**Table of density, mean nearest-neighbour distance and band gap for crystals that contain manganese**

This entry collects density, mean nearest-neighbour distance and band gap for 11 crystals that contain manganese. The values come from RPBE calculations carried out in SIESTA. Unlike the other columns, the mean atomic mass is fixed by the formula and was not calculated.

```
crystal,density (g/cm³),mean atomic mass (u),mean nearest-neighbour distance (Å),band gap (eV)
MnZn (CsCl type),6.95,60,2.65,0.000
ZrMnF6 (Fm-3m),2.92,33,2.06,3.092
MnCoO2 (R-3m),5.75,36,2.19,0.000
MnFePt6 (P4/mmm),17.30,160,2.78,0.000
VMnO4 (Cmmm),4.69,28,1.92,0.000
Mn2BiBr (P-6m2),6.25,100,2.93,0.554
MnAs2O6 (P-31m),4.88,33,1.94,0.569
Ti2MnCdO6 (R3),4.99,36,1.96,1.684
TaMn2 (P6_3/mmc),12.01,97,2.52,0.000
MnO (R-3m),5.18,35,2.25,0.970
MgMnF4 (Cmmm),3.32,26,2.07,2.874
```

Crystals with a higher density generally have a smaller band gap, though not without exception. Mn2BiBr and VMnO4 run against this trend. The density of Mn2BiBr is higher (6.25 g/cm³ versus 4.69 g/cm³), while its band gap is larger (0.554 eV versus 0.000 eV).